### Computed volume per atom, density, elastic constant C33 and band gap of crystals that contain phosphorus

This table gives the volume per atom, density, elastic constant C33 and band gap of 11 crystals that contain phosphorus. Every value was computed with PBEsol using VASP.

```
crystal           volume per atom (Å³)  density (g/cm³)  C33 (GPa)  band gap (eV)
YRu2P2 (I4/mmm)                 15.245              7.7        276            0.0
AlGa4P5 (R3m)                   20.160              3.8        173            1.4
Al4AsPN2 (P-42m)                15.168              3.3        154            0.0
Al4As3P (R3m)                   22.285              3.4        147            1.3
Be2SiSnP4 (I-4)                 17.963              3.3        144            0.8
Ca2PBr (P-6m2)                  30.716              2.6        123            1.3
CdP2 (I4_122)                   21.708              4.4        117            0.7
In4AsPN2 (P-42m)                20.578              6.0        109            0.0
BaPd2SbP (P4mm)                 22.574              7.4         71            0.0
K4CdP2 (R-3m)                   35.116              2.2         43            0.9
Li2P2C (I4/mmm)                 23.520              1.2         24            0.9
```

- Values of elastic constant C33 range from 24 GPa for Li2P2C up to 276 GPa for YRu2P2.
- Across the table, elastic constant C33 mostly falls as volume per atom increases, so a larger volume per atom tends to mean a lower elastic constant C33.
- For Al4As3P (volume per atom 22.285 Å³, elastic constant C33 147 GPa) and In4AsPN2 (volume per atom 20.578 Å³, elastic constant C33 109 GPa), the tendency fails: the larger volume per atom belongs to Al4As3P, yet its elastic constant C33 is higher.
- YRu2P2 and Al4AsPN2 have nearly the same volume per atom (15.245 Å³ and 15.168 Å³) but clearly different elastic constant C33: 276 GPa against 154 GPa.